For 10 crystals that contain oxygen, the band gaps listed here come from calculations with LDA, carried out in Quantum ESPRESSO. Before these calculations, the crystal structures had been relaxed with a different method, rev-vdW-DF2. The mean atomic mass does not come from the calculations at all but simply from the composition in the formula.

```
crystal   structure  mean atomic mass (u)  band gap (eV)
LiSbO2         P4mm                    40            1.3
GePbO2           Pc                    78            1.5
YAuO2          P4mm                    79            0.0
MgSn3O4          Cm                    56            1.2
NiH2O2        P-3m1                    19            0.7
WMo3O12          Pm                    41            1.3
WTeO          P-6m2                   109            0.0
In2Ge2O5      P-3m1                    51            0.3
Al2Ge2O5      P-3m1                    31            0.0
MgPb2O3        P4mm                    81            1.8
```

With a mean atomic mass of 78 u for GePbO2 and 79 u for YAuO2, the two crystals are nearly matched, but their band gap is not, at 1.5 eV and 0.0 eV. In this set of crystals, the band gap does not appear to depend in any clear way on the mean atomic mass.

Calculations with LDA usually underestimate band gaps compared with measurement.